### Crystals of four elements: density and mean nearest-neighbour distance

What follows are calculated density and mean nearest-neighbour distance for 18 crystals of four elements. I did the calculations in UPET at the PET-OMat-S level. Keep in mind that the mean atomic mass is not a computed result. It is fixed by the composition.

```
crystal      structure  density (g/cm³)  mean nearest-neighbour distance (Å)  mean atomic mass (u)
MgTi4CoO8        F-43m            4.303                                 2.00                    29
Rb2ScAgBr6       Fm-3m            3.950                                 2.93                    80
CdNi2Ag2Ge       P-6m2            9.311                                 2.61                    86
Ag2PdP2O7         C2/c            4.732                                 1.72                    41
Cu2GeP2Cl2        Fmm2            3.756                                 2.32                    48
Mg4Hg4Se3S5        R3m            5.098                                 2.54                    81
TiNbSiGe          Pmmn            6.251                                 2.59                    60
AlGaNi4Re2        C2/m           11.582                                 2.56                    88
Na2Cu2TeO6        C2/m            4.638                                 2.03                    36
InB3Sb2P2          R3m            5.103                                 2.13                    57
TaNbSi2C4        P-42m            6.305                                 1.97                    47
ScAlIn2N4           Cm            5.213                                 2.02                    45
CaCoNiP2         I-4m2            5.133                                 2.41                    44
Al3Ga2As3P2       Imm2            3.748                                 2.42                    51
Al4NiRhRu2        Cmmm            7.395                                 2.55                    59
LaInPtSi2         Pmm2            8.163                                 2.66                   101
Ni2PdPtSi2        P3m1            9.777                                 2.35                    79
GaCuAg5Sn         Pmm2            9.282                                 2.84                    99
```

The spread in mean nearest-neighbour distance is set by Rb2ScAgBr6, at 2.93 Å, and Ag2PdP2O7, at 1.72 Å. There is a loose tendency for crystals with a larger mean nearest-neighbour distance to have a higher mean atomic mass too.

I'd point out Rb2ScAgBr6 and AlGaNi4Re2 as a counterexample. Rb2ScAgBr6 has a mean nearest-neighbour distance of 2.93 Å and AlGaNi4Re2 one of 2.56 Å, while their mean atomic masses are 80 u and 88 u, so the mean atomic mass of Rb2ScAgBr6 is lower. TiNbSiGe and Mg4Hg4Se3S5 likewise do not fit. Although the mean nearest-neighbour distance of TiNbSiGe is larger (2.59 Å versus 2.54 Å), TiNbSiGe has a mean atomic mass of 60 u, which is lower than the 81 u I got for Mg4Hg4Se3S5. Although Cu2GeP2Cl2 and Ni2PdPtSi2 are about level in mean nearest-neighbour distance, at 2.32 Å and 2.35 Å, they are well apart in mean atomic mass, at 48 u and 79 u.